Calculations with MACE-MPA-0 in MACE 0.3.16 provided the formation energy, volume per atom and density of 13 crystals of space group Cmmm, which are presented in the following table. The mean atomic mass is determined by the formula of each crystal and is therefore independent of the calculations.

| crystal | formation energy (eV/atom) | volume per atom (Å³) | mean atomic mass (u) | density (g/cm³) |
|---|---|---|---|---|
| AlGaFe4B4 | −0.343 | 8.817 | 36.3 | 6.8 |
| TiTa3C4 | −0.747 | 10.913 | 79.8 | 12.1 |
| FeCo2Ni | 0.027 | 11.194 | 58.1 | 8.6 |
| ZrTiO4 | −3.292 | 11.981 | 33.8 | 4.7 |
| AgIr3 | 0.363 | 14.884 | 171.1 | 19.1 |
| HfTiGe2 | −0.458 | 17.441 | 92.9 | 8.8 |
| TiAl8CuRh2 | −0.362 | 17.555 | 44.4 | 4.2 |
| Hf3TiSi4 | −0.524 | 18.254 | 87.0 | 7.9 |
| HfW | 0.147 | 18.457 | 181.2 | 16.3 |
| NaLiTa2S6 | −0.859 | 20.844 | 58.4 | 4.7 |
| VMoSe4 | −0.398 | 21.541 | 77.1 | 5.9 |
| TiNbSe4 | −0.814 | 23.643 | 76.1 | 5.3 |
| TaInSe4 | −0.459 | 26.448 | 101.9 | 6.4 |

Crystals with a higher density tend to have a higher mean atomic mass as well, although the trend is not without exceptions. An exception is AlGaFe4B4. Its density (6.8 g/cm³) is higher than that of NaLiTa2S6 (4.7 g/cm³), yet its mean atomic mass, 36.3 u, is lower than the 58.4 u of NaLiTa2S6.

Since the volume per atom of NaLiTa2S6, 20.844 Å³, exceeds that of AlGaFe4B4, 8.817 Å³, the density of NaLiTa2S6 is lower despite its heavier atoms. With a density of 19.1 g/cm³, AgIr3 stands at the top of the set. TiAl8CuRh2 stands at the bottom, with 4.2 g/cm³.

These calculations do not indicate whether each crystal can be produced. Some of the crystals considered exist only on paper.